## Crystals of space group Im-3m that contain tellurium: volume per atom and density

Take 11 crystals of space group Im-3m that contain tellurium. Their volume per atom and density, as listed below, were obtained from PBE calculations in VASP 6.6.1. The mean atomic mass is the exception among the columns. It follows from the formula alone.

```
crystal   volume per atom (Å³)  density (g/cm³)  mean atomic mass (u)
Pt3Te                     19.4             15.3                   178
BiTe4                     37.9              6.3                   144
CdTe4                     33.7              6.1                   125
CdTe3                     30.7              6.7                   124
Sn3Te                     30.6              6.6                   121
Be3Te4                    21.4              6.0                    77
Sc4Te                     29.1              3.5                    61
Mg3Te                     29.1              2.9                    50
Be4TeSe3                  15.9              5.2                    50
TeO4                      11.4              5.6                    38
Mg7Te                     24.0              2.6                    37
```

Put the mean atomic mass next to the density. Where the mean atomic mass is higher, the density is mostly higher as well. Not every pair follows this. For BiTe4, the mean atomic mass is 144 u, above the 124 u of CdTe3. But the density of BiTe4 is 6.3 g/cm³, which is lower than the 6.7 g/cm³ of CdTe3.

Density is mean atomic mass over volume per atom. BiTe4 has the heavier atoms. But its volume per atom is 37.9 Å³, against 30.7 Å³ for CdTe3. That difference is big enough to make BiTe4 less dense than CdTe3. Here is another exception. CdTe4 has the higher mean atomic mass, 125 u against 121 u for Sn3Te. Still, its density is lower: 6.1 g/cm³ against 6.6 g/cm³. Here CdTe4 loses to Sn3Te in density. Its atoms are heavier, so that cannot be it. Its atoms take more room, at 33.7 Å³ each against 30.6 Å³. Since density is mean atomic mass over volume per atom, that settles it. Pt3Te has the highest density here, 15.3 g/cm³. Mg7Te has the lowest, 2.6 g/cm³. Volumes from PBE are usually slightly too large. So the densities are slightly too low.